Gap between filled and empty levels and maximum atomic spin moment of point defects in crystals that contain silicon

Here we have 11 point defects in crystals that contain silicon, and for each one the gap between filled and empty levels and maximum atomic spin moment were calculated with PW91, using SIESTA 5.4.2. The starting point is a set of structures relaxed with PBE, a different method from the one behind these results.

```
crystal,crystal structure,defect,gap between filled and empty levels (eV),max. spin moment of an atom (μB)
Y2Si2O7,C2/m,"Y vacancy, cell of 32 atoms",0.000,0.343
SiC7,P-42m,"Si vacancy, +0.8% biaxial strain in the (001) plane, cell of 31 atoms",0.000,0.366
CdSiN2,R3m,"Cu-doped, cell of 28 atoms",0.000,0.329
ZrHfSi2O8,I-4m2,"Si vacancy (site 2 of 2), cell of 35 atoms",0.000,0.803
Si3GeSn2N8,C2,"In-doped, cell of 28 atoms",0.000,0.262
Si5GeN8,R-3m,"Sb-doped, cell of 56 atoms",0.000,0.219
HfSiO4,I4_1/amd,"Si vacancy, cell of 35 atoms",0.000,0.803
Si3N4,P31c,"S-doped, cell of 28 atoms",0.112,0.230
SiSnC2,P3m1,16.7% Bi,0.187,0.612
Mg2SiGeN4,Pc,"C-doped, cell of 32 atoms",0.836,0.667
SiGeO4,C222_1,12.5% N,1.079,0.756
```

Averaged over the 4 crystals that contain oxygen, the maximum atomic spin moment is 0.676 μB. For the remaining ones it is 0.384 μB. If you try to line up the gaps between filled and empty levels against the maximum atomic spin moments, no clear pattern comes out for these crystals.